Calculated volume per atom, minimum optical phonon frequency and formation energy for crystals that contain bromine

Each row holds one of 8 crystals that contain bromine, with its volume per atom, minimum optical phonon frequency and formation energy as calculated by PBE+D3 in SIESTA 5.4.2.

```
crystal   structure  volume per atom (Å³)  min. optical phonon at Γ (cm⁻¹)  formation energy (eV/atom)
Na6CdBr8      Fm-3m                 27.76                               54                       -1.77
Sb2IBrO2       P4mm                 22.12                               23                       -1.09
NaAgBrCl        R3m                 23.78                               68                       -1.24
Bi2IBrO2       P4mm                 23.34                               54                       -1.23
As2IBrO2       P4mm                 19.59                             -129                       -0.74
Ag2BrF       P4/nmm                 20.16                               17                       -0.79
In2IBrO2       P4mm                 21.47                              -73                       -1.18
Ag2BrCl      P4/nmm                 22.65                               12                       -0.56
```

A larger volume per atom generally goes with a higher minimum optical phonon frequency in this table. The tendency does not hold for Na6CdBr8 and NaAgBrCl. Although Na6CdBr8 has a larger volume per atom (27.76 Å³, against 23.78 Å³ for NaAgBrCl), its minimum optical phonon frequency of 54 cm⁻¹ is lower than the 68 cm⁻¹ of NaAgBrCl. A negative value in the phonon table marks an imaginary frequency, and an imaginary frequency shows that the structure is not stable in this form. These calculations do not show whether all of these crystals can be made, and some exist only on paper.